Crystals of space group P1, calculated minimum direct gaps

The table below lists the minimum direct gaps of 10 crystals of space group P1, calculated at the PBEsol level with GPAW. Structural relaxation was carried out separately, with PBE, prior to these calculations. Mean atomic mass is included for reference. It is set by the formula and is not a calculated quantity.

```
crystal,mean atomic mass (u),minimum direct gap (eV)
Na7LiB4O10,16.87,3.7
Li3NbTe4O12,40.81,3.1
ScAl5WO12,29.25,3.0
Al5InWO12,32.92,3.0
HfSiGe2N4O2,43.99,2.8
Mg4Hf2SiSnN8,44.57,2.6
Li3SbTe4O12,42.25,2.6
Li3VTe4O12,38.71,2.0
TaNb2VO10,41.26,1.6
HgCdTe2,142.05,0.4
```

- Na7LiB4O10 shows the largest minimum direct gap in the table, at 3.7 eV, whilst HgCdTe2 shows the smallest, at 0.4 eV.
- Broadly, mean atomic mass and minimum direct gap move in opposite directions: where the mean atomic mass is higher, the minimum direct gap is usually smaller.
- This does not hold for every pair. HfSiGe2N4O2 has the higher mean atomic mass (43.99 u against 38.71 u for Li3VTe4O12), yet its minimum direct gap is larger: 2.8 eV against 2.0 eV.
- Although the mean atomic mass of Li3NbTe4O12 (40.81 u) is close to that of TaNb2VO10 (41.26 u), their minimum direct gaps differ markedly: 3.1 eV against 1.6 eV.